For 18 crystals of space group R3m that contain arsenic, the table gives the volume per atom, maximum zone-centre phonon frequency without LO shift, bulk modulus and shear modulus as calculated in UPET 0.3.1 at the PET-OMAD-S level.

| crystal | volume per atom (Å³) | max. phonon at Γ, no LO shift (cm⁻¹) | bulk modulus (GPa) | shear modulus (GPa) |
|---|---|---|---|---|
| B5As2P2N | 11.3 | 974.6 | 163.2 | 86 |
| B5SbAs2P2 | 13.6 | 775.4 | 135.5 | 101 |
| Al5As2P2N | 19.2 | 683.4 | 85.0 | 31 |
| Ga5AsP4 | 20.6 | 369.9 | 75.4 | 44 |
| Al5SbAsP3 | 22.4 | 444.9 | 71.0 | 35 |
| In5As3N2 | 22.7 | 494.2 | 69.8 | 25 |
| AlGa4As5 | 22.8 | 361.5 | 64.2 | 37 |
| Al7SbAs5P | 23.3 | 432.1 | 66.1 | 34 |
| ScGaAsP | 24.1 | 336.2 | 64.3 | 9 |
| Ga5In2As7 | 24.3 | 261.7 | 59.6 | 31 |
| AlTlAsP | 24.9 | 403.4 | 60.6 | 29 |
| AlGa2In2As5 | 25.0 | 354.1 | 59.0 | 30 |
| ZnSiBiAs | 25.6 | 404.6 | 49.3 | 23 |
| AlGaBiAs | 27.2 | 335.6 | 48.9 | 23 |
| AlIn4Sb2As3 | 29.6 | 343.5 | 49.6 | 23 |
| LaTlAsCl | 31.0 | 172.5 | 22.3 | 10 |
| RbLaAsCl | 32.5 | 173.5 | 28.9 | 16 |
| Hg2AsI | 33.2 | 197.8 | 27.4 | 7 |

Of all entries, Hg2AsI has the largest volume per atom (33.2 Å³) and B5As2P2N the smallest volume per atom (11.3 Å³). The volume per atom and the bulk modulus tend to move in opposite directions: a larger volume per atom usually comes with a lower bulk modulus. The tendency does not hold for Al7SbAs5P and AlGa4As5. Although Al7SbAs5P has a larger volume per atom (23.3 Å³ against 22.8 Å³), its bulk modulus of 66.1 GPa is higher than the 64.2 GPa of AlGa4As5. For the 3 entries that contain nitrogen, the mean volume per atom comes to 17.7 Å³. The other entries average 25.3 Å³.